Calculated electron affinity, ionisation energy, band gap and surface energy are tabulated for 6 films with (110) faces. Calculations were done with PBEsol in GPAW 26.7.0.

```
crystal     crystal structure    film  electron affinity (eV)  ionisation energy (eV)  band gap (eV)  surface energy (J/m²)
RbCl(110)           CsCl type  11.0 Å                    1.18                     5.5          4.316                   0.19
LiH(110)            rock salt   5.6 Å                    1.23                     4.4          3.142                   0.78
GeSe2(110)              I-42d  10.2 Å                    4.69                     6.1          1.373                   0.52
Li3Sb(110)              Fm-3m   9.2 Å                    2.92                     3.8          0.871                   0.60
K3Sb(110)               Fm-3m  11.9 Å                    2.27                     2.7          0.399                   0.26
InN(110)          zinc blende  14.1 Å                    4.94                     5.3          0.314                   1.47
```

RbCl(110) has the largest band gap in the table, at 4.316 eV. InN(110) has the smallest, at 0.314 eV. A tendency is seen: as the band gap rises, the electron affinity mostly falls. Compare GeSe2(110) (band gap 1.373 eV, electron affinity 4.69 eV) with K3Sb(110) (band gap 0.399 eV, electron affinity 2.27 eV). GeSe2(110) has the larger band gap, yet the larger electron affinity.